Computed band gaps across crystals that contain tin

The table lists band gaps for 15 crystals that contain tin, calculated with MS2 in VASP 6.6.1. A prior relaxation with PBE+D3(BJ) supplies the structures used here. Mean atomic masses come from the chemical formulas, not from the calculations.

| crystal | mean atomic mass (u) | band gap (eV) |
|---|---|---|
| Ba2SnPbF8 (P4mm) | 63 | 3.48 |
| Sr2SnPbF8 (P4mm) | 54 | 3.46 |
| SnSeS (P6_3mc) | 77 | 0.87 |
| PtSnS4 (C2/m) | 74 | 0.86 |
| HfSnSeS3 (P3m1) | 79 | 0.78 |
| TiSnI8 (P2) | 118 | 0.73 |
| ZrSnSeS3 (P3m1) | 64 | 0.71 |
| SnSe2 (CdI2 type) | 92 | 0.62 |
| GeSn2Se6 (R-3) | 87 | 0.40 |
| GeSn3Se7S (Pm) | 84 | 0.34 |
| TiSnSeS3 (P3m1) | 57 | 0.21 |
| Al2SnPbO6 (P-3m1) | 48 | 0.00 |
| Sn2Se3S (P3m1) | 84 | 0.00 |
| CdCu2SnO4 (P-3m1) | 53 | 0.00 |
| WSnSe3S (P3m1) | 95 | 0.00 |

The series TiSnSeS3 0.21 eV, ZrSnSeS3 0.71 eV, HfSnSeS3 0.78 eV shows the band gap increasing steadily down the group. No clear trend links band gap to mean atomic mass in this table.